Here we look at 8 point defects in crystals that contain titanium. Their maximum gap near the Fermi level and maximum atomic spin moment were calculated with LDA, using SIESTA 5.4.2, and are collected in the table. A relaxation with PBE preceded these calculations and provided the crystal structures.

| crystal | crystal structure | defect | max. gap near the Fermi level (eV) | max. spin moment of an atom (μB) |
|---|---|---|---|---|
| TiWBi2O8 | C2 | Bi vacancy (site 1 of 2), cell of 23 atoms | 1.88 | 0.50 |
| Ba2HfTiO6 | Amm2 | 8.33% N | 1.80 | 0.75 |
| Ti3NiO6 | R3 | Mg-doped, cell of 40 atoms | 0.44 | 0.93 |
| Mg2TiO4 | spinel | Ti vacancy, cell of 27 atoms | 2.51 | 0.82 |
| Ti2MnNiO6 | R3 | Mn-on-Ni antisite, cell of 40 atoms | 0.47 | 4.14 |
| TiO2 | P3_121 | P-doped, cell of 27 atoms | 0.94 | 0.72 |
| PbTiO3 | Cmm2 | N-doped, −2.4% biaxial strain in the (110) plane, cell of 40 atoms | 1.28 | 0.59 |
| BaSrTi2O6 | I4mm | 4.17% As | 0.29 | 0.60 |

If we sort the crystals by maximum atomic spin moment, the maximum gap near the Fermi level goes up and down without a clear pattern. The maximum gap near the Fermi level ranges from 0.29 eV for BaSrTi2O6 with 4.17% As up to 2.51 eV for the Ti vacancy in Mg2TiO4. N-doped PbTiO3 and BaSrTi2O6 with 4.17% As have nearly the same maximum atomic spin moment (0.59 μB and 0.60 μB), but clearly different maximum gaps near the Fermi level (1.28 eV and 0.29 eV).